Calculations with PBE in VASP provided the formation energy and maximum atomic spin moment of 10 crystals that contain nickel, which are listed in the table below. The column with the mean atomic mass is derived from the formula and not from any calculation.

| crystal | structure | mean atomic mass (u) | formation energy (eV/atom) | max. spin moment of an atom (μB) |
|---|---|---|---|---|
| Fe5Ni3B4 | Pm | 41.5 | −0.259 | 2.0 |
| Co5Ni5B2 | F-43m | 50.8 | −0.049 | 1.3 |
| Mn3FeNi4 | Cmmm | 56.9 | −0.015 | 3.5 |
| Hf2Ni21B6 | Fm-3m | 57.0 | −0.391 | 0.0 |
| Y3Co6NiC2 | P6_3/mmc | 58.6 | −0.256 | 0.0 |
| Lu4Al12Ni | Im-3m | 63.7 | −0.444 | 0.0 |
| YCd2Ni9 | P6_3/mmc | 70.2 | −0.164 | 0.4 |
| Hf3Ni7C2 | P6_3/mmc | 80.9 | −0.222 | 0.0 |
| Zr6Hf2Co3Ni | C222 | 95.0 | −0.291 | 0.0 |
| Ni2PdPt | P4/mmm | 104.7 | −0.038 | 0.8 |

Crystals with a higher formation energy tend to have a larger maximum atomic spin moment as well. The trend does not hold for YCd2Ni9 and Fe5Ni3B4. Although the formation energy of YCd2Ni9 is higher, at −0.164 eV/atom compared with −0.259 eV/atom, its maximum atomic spin moment is smaller: 0.4 μB against 2.0 μB.